## Ionisation energy, electron affinity and band gap of single layers

What follows is a table of ionisation energy, electron affinity and band gap for 16 single layers, computed with PBE+D3(BJ) in VASP. For the crystal structures, a relaxation with another method, PBE, was done first.

| crystal | ionisation energy (eV) | electron affinity (eV) | band gap (eV) |
|---|---|---|---|
| BaSn2PbF8 | 6.02 | 1.649 | 4.37 |
| CuAgI2 | 5.13 | 3.404 | 1.72 |
| InAgI2 | 5.57 | 3.464 | 2.10 |
| SiAs | 5.41 | 3.702 | 1.71 |
| SiP | 5.83 | 3.926 | 1.90 |
| Si3AsP2 | 5.66 | 3.928 | 1.73 |
| Al2SeS | 5.97 | 3.947 | 2.02 |
| Bi2S2O | 5.17 | 4.159 | 1.01 |
| Bi2Se2O | 5.30 | 4.271 | 1.03 |
| Sb2S3 | 5.49 | 4.281 | 1.21 |
| Ga2In2Te2SeS | 5.54 | 4.324 | 1.22 |
| In4Te2SeS | 5.65 | 4.402 | 1.25 |
| GaIn3Te2SeS | 5.66 | 4.404 | 1.26 |
| Bi2S3 | 5.87 | 4.485 | 1.38 |
| Bi2Te2O | 5.04 | 4.522 | 0.52 |
| GeSn2Se6 | 5.87 | 5.467 | 0.40 |

On the whole, the band gap goes down as the electron affinity goes up: where the electron affinity is larger, the band gap is mostly smaller. An example that does not fit is Bi2S3, whose electron affinity of 4.485 eV is larger than the 4.159 eV of Bi2S2O, while its band gap, at 1.38 eV, is larger than the 1.01 eV of Bi2S2O. GaIn3Te2SeS and Bi2Se2O go against the trend as well. The electron affinity of GaIn3Te2SeS is larger (4.404 eV compared with 4.271 eV), but its band gap (1.26 eV) is larger than that of Bi2Se2O (1.03 eV).